**Outward shift of the neighbours, maximum shift of a host atom and defect formation energy for a set of point defects in crystals that contain yttrium**

Below are 9 point defects in crystals that contain yttrium with their outward shift of the neighbours, maximum shift of a host atom and defect formation energy. The values come from calculations with MACE-MPA-0, run in MACE.

| crystal | crystal structure | defect | mean outward shift of neighbours (Å) | max. shift of a host atom (Å) | defect formation energy (eV) |
|---|---|---|---|---|---|
| Ba2YCu3O7 | Pmmm | Cu vacancy (site 1 of 2), cell of 25 atoms | 0.11 | 0.26 | 1.15 |
| SrYPb6 | Fm-3m | Sr vacancy, cell of 31 atoms | −0.11 | 0.11 | 1.82 |
| Y2ScAlN4 | R-3m | Al-on-Sc antisite, cell of 32 atoms | −0.05 | 0.05 | 2.69 |
| YSc4N5 | C2/m | N vacancy (next to 4 Sc and 2 Y), cell of 49 atoms | 0.12 | 0.16 | 2.79 |
| Y8C3N | R-3m | Y vacancy (next to 2 C and 1 N), cell of 23 atoms | 0.20 | 0.26 | 2.98 |
| YGa2BiO6 | R3 | Ga vacancy (site 1 of 2), cell of 29 atoms | 0.27 | 0.39 | 5.52 |
| LaYAl2O6 | R32 | O vacancy (5-fold site), cell of 39 atoms | 0.09 | 0.37 | 6.45 |
| Y2Sc4O9 | R3 | Sc vacancy (5-fold site), cell of 59 atoms | 0.38 | 1.28 | 9.83 |
| LaYTa2O8 | C2 | Ta vacancy (site 2 of 2), cell of 23 atoms | −0.49 | 1.87 | 12.61 |

The maximum shift of a host atom and the defect formation energy tend to rise together. A larger maximum shift of a host atom mostly goes with a higher defect formation energy. The Cu vacancy in Ba2YCu3O7 is an exception. Its maximum shift of a host atom is larger than that of the Al-on-Sc antisite in Y2ScAlN4 (0.26 Å against 0.05 Å). But its defect formation energy is lower: 1.15 eV against 2.69 eV. The defect formation energy is highest for the Ta vacancy in LaYTa2O8 (12.61 eV) and lowest for the Cu vacancy in Ba2YCu3O7 (1.15 eV). Among the crystals, 5 contain oxygen. On average, their defect formation energy is 7.11 eV. The remaining crystals average 2.57 eV.

We treat neutral defects only. The energies assume exchange of atoms with the pure elements.